What follows is a table of electronic permittivity, effective hole mass, effective electron mass and static permittivity for 7 crystals that contain oxygen, all of it calculated with PBEsol in VASP 6.6.1.

```
crystal,structure,electronic relative permittivity,hole mass (mₑ),electron mass (mₑ),static relative permittivity
ScNbGe2O8,I-4m2,5.060,2.644,1.568,18.53
GaInO3,R3m,4.623,2.291,0.118,12.28
MgCrO4,I4_1/amd,4.191,3.548,1.452,22.57
SrSiO3,cubic perovskite,3.977,0.860,0.328,19.20
Sr6GeO8,Fm-3m,3.748,1.231,0.374,15.31
Al2O3,R-3,3.161,1.991,0.388,9.31
Li3PO4,Pmn2_1,2.574,3.134,0.612,5.52
```

The largest effective electron mass in the table belongs to ScNbGe2O8, at 1.568 mₑ, and the smallest to GaInO3, at 0.118 mₑ. Crystals with a larger effective hole mass mostly turn out to have a larger effective electron mass as well. GaInO3 and Sr6GeO8 break the pattern. With 2.291 mₑ, GaInO3 has the larger effective hole mass (against 1.231 mₑ for Sr6GeO8), while its effective electron mass of 0.118 mₑ is smaller than the 0.374 mₑ of Sr6GeO8.